Calculated mean nearest-neighbour distance and surface energy of films with (001) faces

The mean nearest-neighbour distance and surface energy of 13 films with (001) faces were calculated with LDA in VASP, and the results are collected in the following table.

```
crystal       crystal structure    film  mean nearest-neighbour distance (Å)  surface energy (J/m²)
AgTcO4(001)              I4_1/a   5.5 Å                                 1.81                    0.4
Ta2O5(001)                 C2/m  10.3 Å                                 1.90                    1.1
ScTaO4(001)                P2/c  10.1 Å                                 1.92                    1.7
CuS(001)                   Cmcm  21.1 Å                                 2.16                    0.8
Ba2IrO4(001)             I4/mmm  19.6 Å                                 2.18                    0.6
CdO(001)              rock salt   7.0 Å                                 2.32                    0.8
VNi2(001)                  Immm   3.7 Å                                 2.47                    3.3
WSi2(001)                I4/mmm  15.6 Å                                 2.55                    2.9
CdS(001)              rock salt  16.2 Å                                 2.64                    0.5
PtSn4(001)                 Ccce   9.6 Å                                 2.66                    0.9
Ag(001)                     fcc   8.0 Å                                 2.80                    1.3
Al(001)                     fcc  10.0 Å                                 2.82                    1.1
Sn(001)                     fcc   9.5 Å                                 3.21                    0.5
```

The surface energy ranges from 0.4 J/m² for AgTcO4(001) to 3.3 J/m² for VNi2(001). A comparison of the mean nearest-neighbour distance and surface energy columns reveals no consistent trend.